**On the net spin moments per atom of crystals of space group C2/m**

Collected below are the net spin moments per atom of 15 crystals of space group C2/m, obtained from LDA calculations carried out with VASP 6.6.1. Relaxation of the crystal structures had been carried out with PBE before the present calculations. As for the mean atomic mass, it follows from the formula alone and is not a product of the calculations.

| crystal | mean atomic mass (u) | net moment per atom (μB) |
|---|---|---|
| Ti3NbO8 | 30 | 0.000 |
| ZrVCr4C4 | 40 | 0.000 |
| HfVCr4C4 | 49 | 0.000 |
| Co2NiSn2S2 | 68 | 0.001 |
| Mn4AlGaB4 | 36 | 0.124 |
| Sr2RuPbO6 | 58 | 0.135 |
| Fe2WB3 | 55 | 0.269 |
| Cr2CuS4 | 42 | 0.296 |
| Sc2CoRuO6 | 35 | 0.301 |
| VO2 | 28 | 0.334 |
| Nb3Co8 | 68 | 0.439 |
| CoCu | 61 | 0.749 |
| V2Mn2O7 | 29 | 0.909 |
| Mn5CdS6 | 48 | 1.759 |
| Mn5CdSe6 | 72 | 1.809 |

Of the crystals listed, 4 contain manganese. Their mean net spin moment per atom is 1.150 μB, against 0.229 μB for the remainder. In this set, knowing the net spin moment per atom of a crystal says little about its mean atomic mass.